Computed elastic constant C11, mean nearest-neighbour distance and Young's modulus of crystals that contain oxygen

The table lists elastic constant C11, mean nearest-neighbour distance and Young's modulus for 6 crystals that contain oxygen. I calculated all values with PBE in VASP.

```
crystal           structure  C11 (GPa)  mean nearest-neighbour distance (Å)  Young's modulus (GPa)
Na6IBrO2             P4/mmm      57.81                               2.5197                   50.9
Sr2HfPbO6             Fm-3m     261.14                               2.2487                  180.1
BaCaTi2O6             Fm-3m     301.60                               2.1465                  263.0
AlRuO3     cubic perovskite     298.91                               2.0054                  204.6
KAuSeO6                P312     160.59                               1.9623                   68.2
Mg2GeO4               P-3m1     160.84                               1.8714                  149.8
```

Sorting by elastic constant C11 gives no clear order in the mean nearest-neighbour distance. Of all entries, Na6IBrO2 has the largest mean nearest-neighbour distance (2.5197 Å) and Mg2GeO4 the smallest (1.8714 Å). I cannot tell from these calculations whether every crystal here can be made. Some of them exist only on paper.